### Results for crystals of space group P4/nmm: volume per atom, minimum optical phonon frequency, maximum zone-centre phonon frequency without LO shift and band gap

The table lists the volume per atom, minimum optical phonon frequency, maximum zone-centre phonon frequency without LO shift and band gap of 9 crystals of space group P4/nmm, as calculated at the LDA level with Quantum ESPRESSO.

| crystal | volume per atom (Å³) | min. optical phonon at Γ (cm⁻¹) | max. phonon at Γ, no LO shift (cm⁻¹) | band gap (eV) |
|---|---|---|---|---|
| LiHO | 8.0 | 259 | 3797.3 | 4.232 |
| CaClF | 15.8 | 156 | 357.4 | 5.329 |
| LaClO | 18.4 | 125 | 472.1 | 3.846 |
| YClO | 15.8 | 109 | 536.6 | 4.699 |
| KMgSb | 29.4 | 77 | 269.1 | 1.277 |
| BaHI | 26.4 | 65 | 817.7 | 2.245 |
| BaCdPF | 21.0 | 63 | 300.7 | 0.941 |
| BaCuSeF | 19.0 | 16 | 294.5 | 1.275 |
| WO3 | 13.6 | -154 | 1062.4 | 0.542 |

A tendency is observed for the band gap to be larger where the minimum optical phonon frequency is higher. Not every pair fits. For LiHO the minimum optical phonon frequency is 259 cm⁻¹ and the band gap is 4.232 eV. For CaClF they are 156 cm⁻¹ and 5.329 eV. The band gap of LiHO is smaller, although its minimum optical phonon frequency is higher. The band gaps from LDA are in most cases smaller than those found by measurement. For the tabulated phonon frequencies, a negative sign marks an imaginary value. A structure that shows one or more such values is not stable in its present form.